# Lattice parameter c, maximum atomic spin moment and volume per atom in a set of crystals of space group P-6 that contain chlorine

This section reports calculated values of the lattice parameter c, maximum atomic spin moment and volume per atom for 6 crystals of space group P-6 that contain chlorine. All calculations were carried out in VASP at the PBEsol level.

```
crystal	c (Å)	max. spin moment of an atom (μB)	volume per atom (Å³)
EuLuCl6	3.98	6.2	23.2
LaNdCl6	4.25	2.9	25.1
LaSmCl6	4.24	5.1	24.9
SmLuCl6	4.01	5.1	23.1
LaPrCl6	4.25	1.9	25.2
LaCeCl6	4.24	1.0	25.4
```

The data suggest an inverse link between volume per atom and maximum atomic spin moment, in the sense that a smaller maximum atomic spin moment is mostly found together with a larger volume per atom. Against this tendency, EuLuCl6 has a larger volume per atom than SmLuCl6 (23.2 Å³ and 23.1 Å³) but a larger maximum atomic spin moment (6.2 μB and 5.1 μB). Of all crystals listed, EuLuCl6 shows the largest maximum atomic spin moment (6.2 μB). At the other end of the range stands LaCeCl6, with 1.0 μB.